## A table of elastic constant C11 and volume per atom for crystals of four elements

Below are calculated values of the elastic constant C11 and volume per atom for 18 crystals of four elements, obtained with PET-MAD-S 1.6 in UPET.

| crystal | structure | C11 (GPa) | volume per atom (Å³) |
|---|---|---|---|
| SnPbBiAs | R3m | 35.6 | 37.148 |
| CdGePbS4 | I-4 | 44.7 | 28.355 |
| CaPb3Se2S2 | P4/mmm | 126.2 | 27.418 |
| CdHgTeS | P4/mmm | 106.8 | 24.743 |
| TlCuSn2P4 | I-4 | 94.5 | 23.821 |
| MgAg2GeS4 | I-4 | 67.8 | 22.396 |
| BeAg2SnS4 | I-4 | 81.9 | 21.256 |
| AlGa4As4N | R3m | 102.5 | 20.158 |
| BaCu2AsP | I4mm | 130.0 | 19.978 |
| Li2ZnSiS4 | I-4 | 66.8 | 19.349 |
| K2NaBiF6 | P4/mmm | 129.3 | 18.401 |
| Ti2TaAl10W3 | P4mm | 160.1 | 15.414 |
| MgGeSn2N4 | I-4 | 167.2 | 14.205 |
| SrHfMoO6 | F-43m | 418.1 | 13.878 |
| Li4CuAgP2 | R3m | 121.8 | 13.081 |
| Si4Ge3SnC8 | R3m | 428.8 | 11.658 |
| ScTiCN | R3m | 448.9 | 10.838 |
| MgZn3C4N8 | R-3m | 148.3 | 10.626 |

As a rule, though not in every case, the crystals with a larger volume per atom are those with a lower elastic constant C11. CaPb3Se2S2 and Li2ZnSiS4 run against this tendency. Although the volume per atom of CaPb3Se2S2 is larger, 27.418 Å³ as against 19.349 Å³, its elastic constant C11 (126.2 GPa) is higher than that of Li2ZnSiS4 (66.8 GPa). The elastic constant C11 is highest for ScTiCN (448.9 GPa) and lowest for SnPbBiAs (35.6 GPa). The 3 crystals that contain carbon have a mean elastic constant C11 of 342.0 GPa, compared with 123.6 GPa for the others. ScTiCN and MgZn3C4N8 differ little in volume per atom, at 10.838 Å³ and 10.626 Å³, but clearly in elastic constant C11, at 448.9 GPa and 148.3 GPa.